The bulk modulus, Young's modulus, density and Poisson's ratio in the following table were computed in MACE 0.3.16 with MACE-MPA-0, for 11 crystals that contain molybdenum.

```
crystal             bulk modulus (GPa)  Young's modulus (GPa)  density (g/cm³)  Poisson's ratio
Ti3Al8Mo (Imm2)                  130.7                  173.5            4.044           0.2787
CoCu2Mo (P4mm)                   150.5                  133.9            9.197           0.3517
MoSiC2 (P-4m2)                   153.5                  179.7            5.321           0.3049
Co3Pd2MoSi3 (Amm2)               207.0                  212.6            8.489           0.3288
Ta2MoSi6 (I4/mmm)                209.5                  344.5            8.184           0.2260
Nb3Mo4 (C2/m)                    262.8                  230.4            9.458           0.3538
CoRu5Mo2 (Amm2)                  285.0                  372.6           11.228           0.2821
RuW3Mo2 (Amm2)                   287.3                  260.1           15.066           0.3491
Ti5Mo2C3N4 (Cm)                  299.0                  422.3            6.288           0.2646
TiTaMoC3 (P3m1)                  320.7                  479.9            9.426           0.2507
CrMoN2 (P6_3/mmc)                394.1                  496.9            7.835           0.2898
```

Of all the crystals here, CrMoN2 has the highest bulk modulus (394.1 GPa), while Ti3Al8Mo has the lowest (130.7 GPa). As a rule, a higher Young's modulus goes with a higher bulk modulus in this table, with some exceptions.

This does not hold for Ti3Al8Mo and CoCu2Mo. Although Ti3Al8Mo has a higher Young's modulus, 173.5 GPa against 133.9 GPa, its bulk modulus of 130.7 GPa is lower than the 150.5 GPa of CoCu2Mo. On average, the bulk modulus is 190.0 GPa for the 3 crystals that contain silicon and 266.3 GPa for the remaining ones.